Let's start with the table. It has 9 point defects in crystals that contain indium, and the outward shift of the neighbours and maximum shift of a host atom for each come from calculations with PBE in Quantum ESPRESSO 7.5.

| crystal | crystal structure | defect | mean outward shift of neighbours (Å) | max. shift of a host atom (Å) |
|---|---|---|---|---|
| In2SbP | P3m1 | Sb vacancy (site 2 of 2), cell of 31 atoms | −0.23 | 0.62 |
| GaInAsN | R3m | N vacancy, cell of 27 atoms | −0.55 | 0.55 |
| Al2GaInO6 | R3 | O vacancy (4-fold site), cell of 39 atoms | −0.05 | 0.53 |
| GaIn4AsP4 | R3m | In vacancy (site 1 of 4), cell of 29 atoms | −0.29 | 0.46 |
| AlGaIn2As4 | P-42m | In vacancy, cell of 31 atoms | −0.28 | 0.34 |
| GaInN2 | P3m1 | N vacancy (next to 1 Ga and 3 In), cell of 35 atoms | −0.07 | 0.18 |
| InCuSe2 | I-42d | In vacancy, cell of 31 atoms | −0.15 | 0.17 |
| GaInO3 | R-3 | In-on-Ga antisite, cell of 40 atoms | 0.11 | 0.15 |
| Ti4AlInC2 | P-6m2 | Ti vacancy (site 2 of 2), cell of 31 atoms | 0.09 | 0.09 |

- A crystal with a larger maximum shift of a host atom here usually has a smaller outward shift of the neighbours, though it isn't a strict rule.
- If you compare the Sb vacancy in In2SbP with the In vacancy in GaIn4AsP4, it goes against the trend. The Sb vacancy in In2SbP has the larger maximum shift of a host atom (0.62 Å against 0.46 Å), and still its outward shift of the neighbours (−0.23 Å) is larger than that of the In vacancy in GaIn4AsP4 (−0.29 Å).
- The 3 crystals that contain arsenic have a mean outward shift of the neighbours of −0.37 Å, and the rest have one of −0.05 Å.